## Exercise: ionisation energy, minimum direct gap and surface energy for a set of films that contain gallium

The values in the table were not taken from experiment but calculated with PBE+D3(BJ) in CP2K: they gave the ionisation energy, minimum direct gap and surface energy of 10 films that contain gallium.

```
crystal               crystal structure    film  ionisation energy (eV)  minimum direct gap (eV)  surface energy (J/m²)
CsGaS2(100)                        C2/c  10.7 Å                     4.9                    2.442                   0.32
AlGaBiAs(11-20)                     R3m   4.3 Å                     4.9                    1.503                   0.49
Ga2Se3(010)                          Cc  11.7 Å                     5.2                    1.310                   0.54
AlGa2In3As3P3(10-10)               P31m  12.3 Å                     4.9                    1.066                   0.57
GaAlSb2(11-20)                      R3m   8.8 Å                     4.6                    0.990                   0.70
LiGaO2(110)                      P4/mmm   6.4 Å                     5.7                    0.944                   0.89
Al2GaAs2P(010)                     Imm2   6.0 Å                     5.3                    0.747                   1.05
Ga2SiGeO7(010)                       Cm   4.1 Å                     6.2                    0.716                   1.85
AlGaO3(10-11)                       R-3   8.1 Å                     7.2                    2.626                   2.10
Al2GaN3(010)                       Imm2   4.7 Å                     5.4                    2.168                   2.75
```

The table showed a tendency for the surface energy to be higher in crystals whose ionisation energy was higher. This did not hold for CsGaS2(100) and GaAlSb2(11-20). Although the ionisation energy was higher for CsGaS2(100) (4.9 eV) than for GaAlSb2(11-20) (4.6 eV), the surface energy of CsGaS2(100) (0.32 J/m²) was lower than that of GaAlSb2(11-20) (0.70 J/m²). For Al2GaAs2P(010) and Al2GaN3(010), the ionisation energy hardly differed (5.3 eV against 5.4 eV), yet the surface energy was 1.05 J/m² for the first and 2.75 J/m² for the second.